# Point defects in crystals that contain hafnium: maximum shift of a host atom and maximum gap near the Fermi level

Below are the maximum shift of a host atom and maximum gap near the Fermi level of 11 point defects in crystals that contain hafnium. All values were calculated with PBE+D3(BJ), using the unnamed plane-wave code.

```
crystal	crystal structure	defect	max. shift of a host atom (Å)	max. gap near the Fermi level (eV)
ZrHfSn4Se4S8	Cm	S vacancy (site 8 of 8), cell of 35 atoms	0.71	0.505
Hf3Se5S	Cm	Se vacancy (site 2 of 5), cell of 26 atoms	0.29	0.807
HfSn3S8	Cm	S vacancy (site 1 of 8), cell of 47 atoms	0.27	0.342
ZrHf4Ti3S16	P-3m1	Li interstitial, cell of 25 atoms	0.18	0.348
HfSnS4	P-3m1	S vacancy (next to 3 Sn), cell of 23 atoms	0.69	0.543
Hf2SeS3	P3m1	S interstitial, cell of 25 atoms	1.04	0.568
HfBrN	Pmmn	N-on-Br antisite, cell of 24 atoms	0.07	1.455
HfS2	CdI2 type	Hf interstitial, cell of 28 atoms	0.17	0.490
Hf2Se3S	P3m1	S-on-Se antisite (site 3 of 3), cell of 24 atoms	0.02	0.388
ZrHf3Se3S5	Cm	Zr-on-Hf antisite (next to 5 S and 1 Se), cell of 24 atoms	0.02	0.378
HfNCl	R-3m	Hf interstitial, +1.6% biaxial strain in the (0001) plane, cell of 25 atoms	0.17	1.861
```

The maximum gap near the Fermi level ranges from 0.342 eV for the S vacancy in HfSn3S8 to 1.861 eV for the Hf interstitial in HfNCl. For these crystals, the maximum shift of a host atom gives no clear indication of the maximum gap near the Fermi level.